Table of Poisson's ratio, density of states near the Fermi level and mean nearest-neighbour distance for crystals of space group P6_3/mmc

This table contains calculated Poisson's ratio, density of states near the Fermi level and mean nearest-neighbour distance for 6 crystals of space group P6_3/mmc. Method: rev-vdW-DF2. Code: VASP.

```
crystal,Poisson's ratio,DOS within 0.2 eV of the Fermi level (states/eV per atom),mean nearest-neighbour distance (Å)
HfTe2,0.290,0.295,2.9026
TiS2,0.319,0.376,2.4384
TiSe2,0.321,0.408,2.5756
TiTe2,0.318,0.509,2.7911
RuS2,0.323,0.947,2.3756
RuSe2,0.344,1.004,2.5025
```

The Poisson's ratio ranges from 0.290 for HfTe2 to 0.344 for RuSe2. Crystals with a higher density of states near the Fermi level tend to have a higher Poisson's ratio. Counter to this, TiTe2 combines a higher density of states near the Fermi level than TiS2 (0.509 states/eV per atom against 0.376 states/eV per atom) with a lower Poisson's ratio (0.318 against 0.319). Replacing one element by the next heavier member of its group does not move the Poisson's ratio consistently in one direction (TiS2 0.319, TiSe2 0.321, TiTe2 0.318).